We calculate the volume per atom and band gap of 7 crystals of space group R-3 with PBE, using the unnamed code, and collect the results in the table below.

```
crystal,volume per atom (Å³),band gap (eV)
CuSnO3,11.74,0.000
IrMo3O8,10.34,0.000
VMnB2Se6,20.21,0.000
CdSnO3,13.53,0.981
Gd2AlGaO6,11.05,3.018
La4Ti3O12,12.56,3.019
Ba2LaTaO6,16.45,3.726
```

The volume per atom ranges from 10.34 Å³ for IrMo3O8 up to 20.21 Å³ for VMnB2Se6. The volume per atom and the band gap show no clear relation in this table.